Data for elemental crystals: Drude plasma energy, Fermi velocity and product of resistivity and mean free path

In the table below, 13 elemental crystals are listed together with their Drude plasma energy, Fermi velocity and product of resistivity and mean free path, which were calculated with PW91 using SIESTA 5.4.2.

```
crystal,Drude plasma energy (eV),mean Fermi velocity (×10⁵ m/s),resistivity × mean free path (×10⁻¹⁶ Ω m²)
Na (fcc),6.1,11.1,14.0
Na (C2/m),6.1,10.4,14.0
Na (hcp),6.2,11.1,14.0
Na (bcc),6.2,11.2,14.1
Tc (hcp),8.0,5.1,4.9
Cd (hcp),8.2,12.1,10.5
Pt (fcc),8.5,4.1,3.6
Au (fcc),8.9,13.7,8.6
Zn (hcp),9.0,14.7,9.6
Si (I4_1/amd),10.4,12.7,6.4
Ir (fcc),10.5,7.6,3.7
Al (I4_1/amd),12.3,13.6,4.9
Al (fcc),12.5,15.0,5.0
```

For most entries, a higher Drude plasma energy is accompanied by a smaller product of resistivity and mean free path. Zn and Tc run against this tendency. Although Zn has the higher Drude plasma energy (9.0 eV, compared with 8.0 eV for Tc), its product of resistivity and mean free path of 9.6 ×10⁻¹⁶ Ω m² is larger than the 4.9 ×10⁻¹⁶ Ω m² of Tc. Similarly, the tendency is not reproduced in the comparison of Al (fcc) with Pt. Of the two, Al (fcc) has the higher Drude plasma energy (12.5 eV, compared with 8.5 eV for Pt), while its product of resistivity and mean free path (5.0 ×10⁻¹⁶ Ω m²) is larger than that of Pt (3.6 ×10⁻¹⁶ Ω m²). The 4 crystals that contain sodium have a mean Drude plasma energy of 6.2 eV, the others one of 9.8 eV.